This table holds calculated transverse speed of sound, lattice parameter b and band gap for 14 crystals of space group Amm2 that contain phosphorus. The calculations were done in VASP at the PBE level.

```
crystal       transverse speed of sound (km/s)   b (Å)  band gap (eV)
K5PS4Cl2                                  1.87  10.892            2.8
In4SbAsP2                                 2.24   8.749            0.0
AlIn3Sb2P2                                2.31   8.687            0.0
In4SbP3                                   2.34   8.681            0.0
Al2Ga2SbAs2P                              3.01   8.218            0.3
Ga4SbAsP2                                 2.91   8.126            0.0
Al4SbAsP2                                 3.50   8.120            0.5
Al4BiP3                                   3.19   8.108            0.0
AlGa3SbP3                                 3.20   8.055            0.0
Ga4SbP3                                   3.07   8.052            0.0
Al4SbP3                                   3.74   8.049            0.4
Al4As3P                                   3.55   8.025            1.3
Al4AsP3                                   4.12   7.865            1.3
AlB3SbP3                                  3.96   7.415            0.0
```

Crystals with a larger lattice parameter b mostly have a lower transverse speed of sound. One exception is Al4SbAsP2. Its lattice parameter b is larger than that of Ga4SbP3 (8.120 Å against 8.052 Å), and still its transverse speed of sound, at 3.50 km/s, is higher than that of Ga4SbP3, at 3.07 km/s. Averaged over the 3 crystals that contain indium, the transverse speed of sound is 2.30 km/s. The remaining crystals give a mean of 3.28 km/s.